### Calculated effective hole mass and band gap of crystals of three elements

Listed here are effective hole mass and band gap for 9 crystals of three elements. They were obtained from calculations with VASP at the LAK level. Structures were taken from a prior relaxation with LDA.

<table>
<tr><th>crystal</th><th>hole mass (mₑ)</th><th>band gap (eV)</th></tr>
<tr><td>Ga4InAs5 (R3m)</td><td>0.20</td><td>1.1</td></tr>
<tr><td>Zn5HgTe6 (P3m1)</td><td>0.30</td><td>1.3</td></tr>
<tr><td>Zn2TeSe (P3m1)</td><td>0.31</td><td>1.4</td></tr>
<tr><td>Zn5HgSe6 (P3m1)</td><td>0.45</td><td>1.3</td></tr>
<tr><td>Zn5HgS6 (P3m1)</td><td>0.67</td><td>1.9</td></tr>
<tr><td>In2CdS4 (spinel)</td><td>0.97</td><td>2.6</td></tr>
<tr><td>K4BrCl3 (Pmmm)</td><td>1.02</td><td>5.8</td></tr>
<tr><td>Hf3Ge3N8 (C2)</td><td>1.02</td><td>2.4</td></tr>
<tr><td>ScTaO4 (P-4m2)</td><td>1.20</td><td>3.3</td></tr>
</table>

The band gap and the effective hole mass broadly rise together: a larger band gap usually comes with a larger effective hole mass. The tendency does not hold for Zn2TeSe compared with Zn5HgSe6. With a larger band gap (1.4 eV, against 1.3 eV for Zn5HgSe6), Zn2TeSe has a smaller effective hole mass, 0.31 mₑ against 0.45 mₑ. ScTaO4 has the largest effective hole mass in this set (1.20 mₑ). The smallest value is that of Ga4InAs5 (0.20 mₑ).